Computed ionisation energy and band gap of films that contain rubidium

The ionisation energy and band gap in the following table were computed in GPAW 26.7.0 with HSE06@PBE, for 12 films that contain rubidium. The crystal structures were relaxed beforehand with a different method, r2SCAN.

| crystal | crystal structure | film | ionisation energy (eV) | band gap (eV) |
|---|---|---|---|---|
| RbCl(001) | rock salt | 6.7 Å | 7.001 | 6.0 |
| RbNaF2(110) | P4/mmm | 13.2 Å | 7.258 | 6.5 |
| Rb2PtI6(111) | Fm-3m | 12.9 Å | 6.069 | 1.4 |
| RbAsF6(11-20) | R-3 | 11.4 Å | 11.237 | 8.1 |
| RbO(010) | Immm | 11.9 Å | 3.906 | 2.7 |
| RbYS2(11-20) | R-3m | 6.1 Å | 4.758 | 3.0 |
| CsRbO2(100) | Imm2 | 6.3 Å | 3.215 | 2.1 |
| Rb2TeCl6(111) | Fm-3m | 12.2 Å | 6.630 | 3.4 |
| Rb2PtC2(11-20) | P-3m1 | 11.0 Å | 2.694 | 1.5 |
| Rb2ICl(110) | P4/mmm | 11.7 Å | 5.867 | 4.4 |
| RbInTe2(101) | I4/mcm | 5.6 Å | 4.925 | 2.6 |
| RbF(001) | rock salt | 14.4 Å | 7.462 | 6.8 |

Crystals with a higher ionisation energy mostly have a larger band gap as well. This does not hold for Rb2PtI6(111) and RbO(010). Although Rb2PtI6(111) has a higher ionisation energy, 6.069 eV against 3.906 eV, its band gap of 1.4 eV is smaller than the 2.7 eV of RbO(010). For the 3 crystals that contain fluorine, the average ionisation energy is 8.652 eV. For all the others it is 5.007 eV.